# Films that contain nitrogen: surface energy, density of states near the Fermi level and mean nearest-neighbour distance

Below, the table shows the surface energy, density of states near the Fermi level and mean nearest-neighbour distance of 8 films that contain nitrogen, as we calculate them with PBE in Quantum ESPRESSO.

| crystal | crystal structure | film | surface energy (J/m²) | DOS within 0.2 eV of the Fermi level (states/eV per atom) | mean nearest-neighbour distance (Å) |
|---|---|---|---|---|---|
| Ti2PN(11-20) | R-3m | 6.4 Å | 1.65 | 0.60 | 2.150 |
| ZrHf4N5(010) | Immm | 9.1 Å | 1.51 | 0.43 | 2.201 |
| TaVN2(100) | Imm2 | 7.2 Å | 3.05 | 0.70 | 2.056 |
| HfN(001) | rock salt | 4.5 Å | 1.49 | 0.47 | 2.241 |
| TiVWN3(010) | Amm2 | 5.7 Å | 2.74 | 0.58 | 2.023 |
| Ti3NbN4(110) | P4/mmm | 8.6 Å | 1.18 | 0.46 | 2.073 |
| AlWN2(11-20) | P3m1 | 4.5 Å | 1.51 | 0.24 | 1.877 |
| Nb3CN2(11-20) | P-6m2 | 6.0 Å | 2.70 | 0.61 | 2.111 |

Most crystals follow one pattern here: the higher the surface energy, the higher the density of states near the Fermi level. AlWN2(11-20) does not follow this trend. Its surface energy is higher than that of Ti3NbN4(110) (1.51 J/m² against 1.18 J/m²), but its density of states near the Fermi level is lower (0.24 states/eV per atom against 0.46 states/eV per atom). Of all the crystals here, TaVN2(100) shows the highest surface energy, at 3.05 J/m², while Ti3NbN4(110) shows the lowest surface energy, at 1.18 J/m².